Below are 9 films that contain aluminium with their surface energy and mean nearest-neighbour distance, each calculated with EAM using LAMMPS 22 Jul 2025.

| crystal | crystal structure | film | surface energy (J/m²) | mean nearest-neighbour distance (Å) |
|---|---|---|---|---|
| Al2CoNi2(010) | Imm2 | 5.3 Å | 2.41 | 2.452 |
| Al5Ni2(11-20) | R-3m | 5.6 Å | 1.37 | 2.510 |
| AlNiCu2(11-20) | P3m1 | 4.0 Å | 1.64 | 2.513 |
| AlCu3(010) | P2_1/m | 6.7 Å | 1.50 | 2.523 |
| AlCu8(110) | I4/mmm | 10.8 Å | 1.39 | 2.547 |
| AlCoAg(11-20) | P3m1 | 7.0 Å | 1.28 | 2.566 |
| Al3Pt2(0001) | P-3m1 | 5.2 Å | 0.87 | 2.597 |
| Al3Co2Ag2(010) | Cm | 4.3 Å | 1.38 | 2.598 |
| TaAl3(100) | I4/mmm | 9.7 Å | 1.05 | 2.726 |

Crystals with a higher surface energy mostly have a smaller mean nearest-neighbour distance, though the trend is not strict. Compare AlCu3(010) and Al5Ni2(11-20). The surface energy is higher for AlCu3(010) (1.50 J/m² against 1.37 J/m²), but the mean nearest-neighbour distance of AlCu3(010) is larger (2.523 Å against 2.510 Å), contrary to the trend.

A second exception is Al3Co2Ag2(010) against AlCoAg(11-20): Al3Co2Ag2(010) has the higher surface energy (1.38 J/m² against 1.28 J/m²), yet its mean nearest-neighbour distance of 2.598 Å is larger than the 2.566 Å of AlCoAg(11-20). The surface energy is highest for Al2CoNi2(010), with 2.41 J/m², and lowest for Al3Pt2(0001), with 0.87 J/m². Taking only the 3 crystals that contain nickel, the mean surface energy is 1.81 J/m². The remaining crystals average 1.24 J/m².